Here we look at 7 crystals that contain copper. For each one, the maximum atomic spin moment and degree of spin polarisation near the Fermi level were computed with PBEsol, using SIESTA 5.4.2, and the results are collected in the table. The structures used here were relaxed beforehand with r2SCAN, another method.

```json
[
  {"crystal": "CoCu7", "structure": "P-6m2", "max. spin moment of an atom (μB)": 1.2, "degree of spin polarisation (%)": 52.34},
  {"crystal": "Rb2ZnCuCl6", "structure": "P-3m1", "max. spin moment of an atom (μB)": 0.5, "degree of spin polarisation (%)": 94.63},
  {"crystal": "La2CoCuO6", "structure": "R-3", "max. spin moment of an atom (μB)": 1.0, "degree of spin polarisation (%)": 82.10},
  {"crystal": "CoCu2Sn", "structure": "P-6m2", "max. spin moment of an atom (μB)": 1.6, "degree of spin polarisation (%)": 68.38},
  {"crystal": "VCu3", "structure": "P6_3/mmc", "max. spin moment of an atom (μB)": 1.6, "degree of spin polarisation (%)": 15.24},
  {"crystal": "NbCoCu", "structure": "Imma", "max. spin moment of an atom (μB)": 0.7, "degree of spin polarisation (%)": 7.72},
  {"crystal": "NiCu9", "structure": "P-6m2", "max. spin moment of an atom (μB)": 0.2, "degree of spin polarisation (%)": 6.96}
]
```

If you look for a link between maximum atomic spin moment and degree of spin polarisation near the Fermi level here, you will not find a clear one. Scanning the degree of spin polarisation near the Fermi level column, you will find the largest value for Rb2ZnCuCl6, at 94.63 %, and the smallest for NiCu9, at 6.96 %.